On the density, formation energy and mean nearest-neighbour distance of crystals of space group I4/mmm

For 12 crystals of space group I4/mmm, the table gives the density, formation energy and mean nearest-neighbour distance. The values come from calculations with r2SCAN, carried out in VASP. The mean atomic mass is not a result of the calculations. It follows directly from the formula.

| crystal | density (g/cm³) | formation energy (eV/atom) | mean nearest-neighbour distance (Å) | mean atomic mass (u) |
|---|---|---|---|---|
| AlCuPt2 | 14.488 | -0.767 | 2.64 | 120.2 |
| TaMo2 | 12.609 | -0.177 | 2.75 | 124.3 |
| InCu2 | 9.059 | 0.026 | 2.61 | 80.6 |
| TlNi2Se2 | 7.917 | -0.307 | 2.56 | 95.9 |
| TiGe2 | 6.652 | -0.212 | 2.75 | 64.4 |
| ZnSn4Se5 | 5.783 | -0.409 | 2.66 | 93.5 |
| Li2TlSe2 | 5.646 | -0.852 | 2.75 | 75.2 |
| NbSi2 | 5.601 | -0.416 | 2.69 | 49.7 |
| Mg2CdO3 | 5.315 | -2.315 | 2.10 | 34.8 |
| Co3Ni2Si10 | 5.052 | -0.431 | 2.29 | 38.3 |
| Cs2Pb2I5Br | 4.692 | -1.358 | 3.36 | 139.5 |
| Cs2BaSnBr2Cl4 | 3.367 | -2.022 | 3.10 | 82.3 |

Of all crystals in the table, InCu2 has the highest formation energy, at 0.026 eV/atom. The lowest formation energy belongs to Mg2CdO3, at -2.315 eV/atom. The formation energy broadly follows the density. AlCuPt2 and TiGe2 form an exception. The density of AlCuPt2 (14.488 g/cm³) is higher than that of TiGe2 (6.652 g/cm³). Even so, the formation energy of AlCuPt2 (-0.767 eV/atom) is lower than that of TiGe2 (-0.212 eV/atom).